Results for films that contain germanium: density of states near the Fermi level, mean nearest-neighbour distance and surface energy

Below are 13 films that contain germanium with their density of states near the Fermi level, mean nearest-neighbour distance and surface energy. The values come from calculations with r2SCAN, run in the unnamed plane-wave code.

| crystal | crystal structure | film | DOS within 0.2 eV of the Fermi level (states/eV per atom) | mean nearest-neighbour distance (Å) | surface energy (J/m²) |
|---|---|---|---|---|---|
| Ta2NbSi2Ge4(001) | C222 | 13.4 Å | 0.648 | 2.6212 | 1.9 |
| LaIrGe3(100) | I4mm | 4.5 Å | 0.641 | 2.6071 | 1.1 |
| W2Si3Ge(010) | Amm2 | 11.5 Å | 0.478 | 2.5412 | 2.3 |
| W2MoSi5Ge(010) | Cm | 9.1 Å | 0.471 | 2.5264 | 2.3 |
| W2SiGe(11-20) | P-6m2 | 6.3 Å | 0.344 | 2.5256 | 1.7 |
| Mo2SiGe(100) | P2_1 | 14.8 Å | 0.636 | 2.4878 | 1.9 |
| RhGe(001) | P2_13 | 12.1 Å | 0.514 | 2.4701 | 1.3 |
| TiNiGe2(100) | Pmn2_1 | 9.7 Å | 0.522 | 2.4571 | 1.2 |
| NiPtGe2(010) | Pmn2_1 | 5.6 Å | 0.554 | 2.3531 | 1.4 |
| V2CoRhGe2(100) | Pmn2_1 | 7.4 Å | 0.869 | 2.3235 | 2.0 |
| NiGe(001) | Pnma | 5.7 Å | 0.512 | 2.3234 | 1.5 |
| CoIrSiGe(100) | P2_1 | 18.4 Å | 0.511 | 2.3158 | 1.6 |
| NiPtSiGe(010) | P2_1/m | 7.1 Å | 0.510 | 2.3062 | 1.6 |

The surface energy and the mean nearest-neighbour distance show no clear relation here. Ta2NbSi2Ge4(001) has the largest mean nearest-neighbour distance in the table, 2.6212 Å. NiPtSiGe(010) has the smallest mean nearest-neighbour distance, 2.3062 Å.